For 10 point defects in crystals that contain cobalt, the defect formation energy, outward shift of the neighbours and maximum shift of a host atom were computed with PET-OMat-S in UPET 0.3.1. The table shows them.

| crystal | crystal structure | defect | defect formation energy (eV) | mean outward shift of neighbours (Å) | max. shift of a host atom (Å) |
|---|---|---|---|---|---|
| Y3Hf3CoHg2 | Amm2 | Co-on-Hg antisite, cell of 27 atoms | 0.548 | -0.11 | 0.32 |
| CoTe2 | Pnnm | Te vacancy, cell of 23 atoms | 1.245 | 0.22 | 0.26 |
| Co3PdSi4 | R3 | Pd-on-Si antisite (next to 6 Co, 1 Pd and 6 Si), cell of 32 atoms | 0.568 | 0.05 | 0.21 |
| Co3Sn2S2 | R-3m | S vacancy, cell of 27 atoms | 2.384 | 0.01 | 0.20 |
| TaCo2 | R-3m | Ta-on-Co antisite (site 1 of 2), +1% biaxial strain in the (111) plane, cell of 24 atoms | 1.509 | 0.05 | 0.10 |
| Al2CoRh | P4/mmm | Al-on-Rh antisite, cell of 32 atoms | 2.415 | 0.02 | 0.07 |
| Co2NiSi6 | P-3m1 | Co-on-Ni antisite, cell of 36 atoms | -0.186 | -0.03 | 0.03 |
| AlCo | CsCl type | Co-on-Al antisite, cell of 32 atoms | 0.517 | 0.00 | 0.02 |
| FeCo8Ni3 | P-31m | Fe-on-Ni antisite (site 1 of 2), cell of 36 atoms | -0.105 | 0.00 | 0.01 |
| CoNi | R-3m | Ni-on-Co antisite, cell of 32 atoms | -0.040 | 0.00 | 0.01 |

The outward shift of the neighbours is largest for the Te vacancy in CoTe2 (0.22 Å) and smallest for the Co-on-Hg antisite in Y3Hf3CoHg2 (-0.11 Å). There is a tendency for the outward shift of the neighbours to be larger in crystals whose defect formation energy is higher. Compare the Co-on-Hg antisite in Y3Hf3CoHg2 with the Fe-on-Ni antisite in FeCo8Ni3: defect formation energy 0.548 eV against -0.105 eV, outward shift of the neighbours -0.11 Å against 0.00 Å. The defect formation energy of the Co-on-Hg antisite in Y3Hf3CoHg2 is higher, and still its outward shift of the neighbours is smaller.